This table gives the volume per atom and minimum direct gap of 11 crystals that contain hafnium, as obtained from vdW-DF-cx calculations carried out in VASP 6.6.1. The mean atomic mass in the table is not a result of the calculations. It follows directly from the chemical formula.

| crystal | volume per atom (Å³) | mean atomic mass (u) | minimum direct gap (eV) |
|---|---|---|---|
| ZrHfO4 (P-4m2) | 11.02 | 55.6 | 4.345 |
| ZrHfO4 (I-4m2) | 14.08 | 55.6 | 4.271 |
| HfSi2GeO8 (Imm2) | 9.46 | 36.3 | 2.812 |
| HfSnO4 (P-4m2) | 11.25 | 60.2 | 2.024 |
| HfGeO3 (cubic perovskite) | 13.43 | 59.8 | 1.865 |
| HfGeO4 (Cmmm) | 10.98 | 52.5 | 1.625 |
| HfSeS (P3m1) | 22.98 | 96.5 | 1.535 |
| HfSe2 (CdI2 type) | 24.34 | 112.1 | 1.355 |
| Hf5SiN8 (R-3m) | 12.29 | 73.8 | 1.238 |
| HfTiSi2C4 (P3m1) | 12.34 | 41.3 | 1.011 |
| HfC (zinc blende) | 15.70 | 95.3 | 0.203 |

The volume per atom ranges from 9.46 Å³ for HfSi2GeO8 to 24.34 Å³ for HfSe2. Looking down the table, one sees that the mean atomic mass mostly follows the volume per atom: crystals with a larger volume per atom usually have a higher mean atomic mass. A comparison of ZrHfO4 (I-4m2) with Hf5SiN8 runs against this tendency: ZrHfO4 (I-4m2) has a larger volume per atom (14.08 Å³ against 12.29 Å³), and yet its mean atomic mass, 55.6 u, is lower than the 73.8 u of Hf5SiN8.